# Crystals of space group R-3m and their volume per atom, minimum direct gap and density

Below you'll find volume per atom, minimum direct gap and density for 14 crystals of space group R-3m. These are calculated values. I used SIESTA 5.4.2 with PBE+D3.

\begin{tabular}{lrrr}
\hline
crystal & volume per atom (Å³) & minimum direct gap (eV) & density (g/cm³) \\
\hline
Sb2S3 & 24.59 & 0.210 & 4.587 \\
CdI2 & 36.36 & 2.223 & 5.574 \\
B6Sb & 10.50 & 2.504 & 4.218 \\
NaLaO2 & 16.18 & 4.384 & 4.974 \\
NaAlO2 & 9.50 & 5.003 & 3.580 \\
MgZnO2 & 9.71 & 2.899 & 5.201 \\
Bi2SO2 & 19.83 & 1.640 & 8.074 \\
KLaO2 & 18.59 & 3.824 & 4.690 \\
NaBiS2 & 24.26 & 1.612 & 5.067 \\
CdCl2 & 25.10 & 3.608 & 4.043 \\
K4ZnP2 & 34.02 & 1.117 & 1.978 \\
Sb2TeSe2 & 29.53 & 0.207 & 5.949 \\
Bi2S3 & 26.06 & 0.541 & 6.551 \\
RbLaO2 & 19.76 & 3.487 & 5.386 \\
\hline
\end{tabular}

There is a rough inverse trend. A larger minimum direct gap mostly comes with a smaller volume per atom. CdI2 and Sb2S3 go against this. CdI2 has the larger minimum direct gap of the two (2.223 eV against 0.210 eV), but its volume per atom is larger: 36.36 Å³ against 24.59 Å³. The minimum direct gap ranges from 0.207 eV for Sb2TeSe2 to 5.003 eV for NaAlO2.